# Films that contain lead: electron affinity and band gap

Values of electron affinity and band gap for 9 films that contain lead. They were calculated in GPAW 26.7.0 with PBE. The calculations use structures relaxed beforehand with PBEsol.

| crystal | crystal structure | film | electron affinity (eV) | band gap (eV) |
|---|---|---|---|---|
| PbO2(100) | Pbcn | 10.1 Å | 7.357 | 0.2 |
| Sn2PbTe2Se(11-20) | P3m1 | 6.6 Å | 3.806 | 0.4 |
| PbSe(001) | rock salt | 18.3 Å | 3.474 | 0.8 |
| SnPbSe2(11-20) | R-3m | 8.5 Å | 3.712 | 0.8 |
| SiGePbC(11-20) | R3m | 3.8 Å | 3.939 | 0.8 |
| Pb3TeSe2(110) | I4/mmm | 6.2 Å | 3.304 | 1.0 |
| Pb3SeS2(11-20) | P-3m1 | 8.4 Å | 3.383 | 1.2 |
| Pb2SeS(11-20) | P3m1 | 10.1 Å | 2.700 | 1.5 |
| ZnPbS2(010) | Cm | 3.7 Å | 2.847 | 2.6 |

The largest band gap is that of ZnPbS2(010), at 2.6 eV. The smallest band gap is that of PbO2(100), at 0.2 eV. The band gap mostly runs against the electron affinity. A larger electron affinity tends to mean a smaller band gap.

An example that breaks the trend is SiGePbC(11-20), whose electron affinity of 3.939 eV is larger than the 3.806 eV of Sn2PbTe2Se(11-20), but whose band gap of 0.8 eV is larger than the 0.4 eV of Sn2PbTe2Se(11-20). The mean band gap is 1.8 eV over the 3 crystals that contain sulfur. Over the others it is 0.7 eV.